Below are the formation energy and band gap of 10 crystals of space group Pmm2. They were calculated with GPAW, using PBE. The mean atomic mass followed from the formula and was not part of the calculated results.

| crystal | formation energy (eV/atom) | band gap (eV) | mean atomic mass (u) |
|---|---|---|---|
| BaCaHf2O6 | -3.26 | 3.542 | 63.04 |
| SrZrTiPbO6 | -2.79 | 2.385 | 52.99 |
| TaSn2BiO6 | -1.63 | 1.757 | 72.33 |
| Zr3HfSe8 | -1.08 | 0.391 | 90.33 |
| BaTiTe2H2 | -0.64 | 0.284 | 73.74 |
| InCu6Bi | 0.08 | 0.000 | 88.13 |
| ZrSi4Ge4SnC2 | 0.25 | 0.000 | 53.07 |
| Si3Sn4C | 0.42 | 0.000 | 71.39 |
| ZnSnBiP | 0.01 | 0.000 | 106.01 |
| MnFe2CoNi8 | -0.09 | 0.000 | 57.93 |

A higher formation energy generally went together with a smaller band gap. The 3 crystals that contain oxygen had a mean band gap of 2.561 eV, the others one of 0.096 eV. Whether each of these crystals can actually be made was not shown by the calculations. Some of them exist only on paper.